Computed effective electron mass and band gap of selected crystals of three elements

This table gives effective electron mass and band gap for 6 crystals of three elements. None of these values are measured. They come from rMS-RPBEl calculations carried out in VASP. Before these calculations, the structures were relaxed with a different method, HSE06.

```
crystal	electron mass (mₑ)	band gap (eV)
ZrCoO3 (R-3)	2.84	1.518
VInO4 (I4_1/a)	1.06	1.973
ZrCdO3 (R-3)	0.53	3.460
ScInS2 (P6_3/mmc)	0.42	0.574
Mg4VO5 (I4/m)	0.35	1.075
SrSnO3 (I4/mcm)	0.29	2.218
```

Of all the crystals listed, ZrCoO3 has the largest effective electron mass, at 2.84 mₑ. The smallest value belongs to SrSnO3, at 0.29 mₑ. Knowing the band gap of a crystal in this table tells you little about its effective electron mass.